## Crystals that contain niobium: band gaps

I calculated the band gaps of 10 crystals that contain niobium with LDA, using GPAW, and put the results in the table below. For the structures I used PBE relaxations done in advance, with a different method from the one used here. The mean atomic mass isn't a calculated result. It follows directly from the formula.

```
crystal	band gap (eV)	mean atomic mass (u)
LiNbO3 (R3c)	3.5	29.6
Nb4AlC3 (P6_3/mmc)	0.0	54.3
K3Ta2NbO9 (P-3m1)	1.8	47.7
TaNbC2 (P-6m2)	0.0	74.5
YNbSi2O8 (I-4m2)	2.6	30.5
YNbO4 (P-4m2)	1.6	41.0
TaNbO5 (Cm)	2.5	50.6
Ti2NbVSi8 (C222)	0.0	38.7
Hf3TaNbMn (R3m)	0.0	144.0
Nb2WCN2 (Ima2)	0.0	68.3
```

Crystals with a larger band gap mostly have a lower mean atomic mass, though not in every case. One case that doesn't fit is TaNbO5 compared with Ti2NbVSi8. The band gap of TaNbO5 is 2.5 eV and that of Ti2NbVSi8 is 0.0 eV, but the mean atomic mass of TaNbO5 (50.6 u) is higher than the 38.7 u of Ti2NbVSi8. Averaged over the 5 crystals that contain oxygen, the band gap is 2.4 eV. For the rest it is 0.0 eV.